Listed here are the elastic constant C33, volume per atom and elastic constant C44 of 11 crystals of space group P6_3mc. Each value was computed with r2SCAN in the unnamed code.

```
crystal,C33 (GPa),volume per atom (Å³),C44 (GPa)
HgZnTe2,82.70,31.902,15.84
AlGaInSb3,110.13,31.123,21.78
Zn2CdTe3,92.24,30.736,16.26
ZnHgSe2,102.87,25.962,17.63
NaHgP,38.35,25.488,4.76
CdS,94.07,25.390,14.70
Zn2CdS3,137.20,21.410,21.71
AlGaInN3,363.70,12.396,73.01
NbSiC2,336.40,12.328,73.09
TaSiC2,350.64,12.288,81.91
MgZn2O3,195.78,11.812,43.25
```

Crystals with a higher elastic constant C33 mostly have a smaller volume per atom. An exception is AlGaInSb3. It has a higher elastic constant C33 than NaHgP (110.13 GPa and 38.35 GPa), yet a larger volume per atom (31.123 Å³ and 25.488 Å³). Of these crystals, HgZnTe2 has the largest volume per atom, at 31.902 Å³. MgZn2O3 has the smallest volume per atom, at 11.812 Å³.